## C-axis phonon-limited resistivity at 300 K and volume per atom across crystals of three elements

For each of 8 crystals of three elements, the table shows the c-axis phonon-limited resistivity at 300 K and volume per atom. These are calculated values (PBEsol, the unnamed code).

```
crystal   structure  c-axis phonon-limited resistivity at 300 K (μΩ cm)  volume per atom (Å³)
TiTa2C3       P-3m1                                                14.9                 10.62
Ta2W3C5       P-6m2                                               103.4                 10.66
AlCu6Rh       P-6m2                                                 4.8                 11.97
Zr3HfC4      P4/mmm                                                16.5                 12.60
TiCu2Ag       I-4m2                                                61.0                 13.88
Nb2Al3Ir   P6_3/mmc                                                27.7                 15.26
ZrCoGe2      P4/nmm                                                28.1                 15.62
CaRu2P2      I4/mmm                                                12.3                 15.65
```

The volume per atom is largest for CaRu2P2 (15.65 Å³) and smallest for TiTa2C3 (10.62 Å³). There is no obvious link between the volume per atom and the c-axis phonon-limited resistivity at 300 K here. TiTa2C3 and Ta2W3C5 are almost level in volume per atom, at 10.62 Å³ and 10.66 Å³. In c-axis phonon-limited resistivity at 300 K they are well apart, at 14.9 μΩ cm and 103.4 μΩ cm.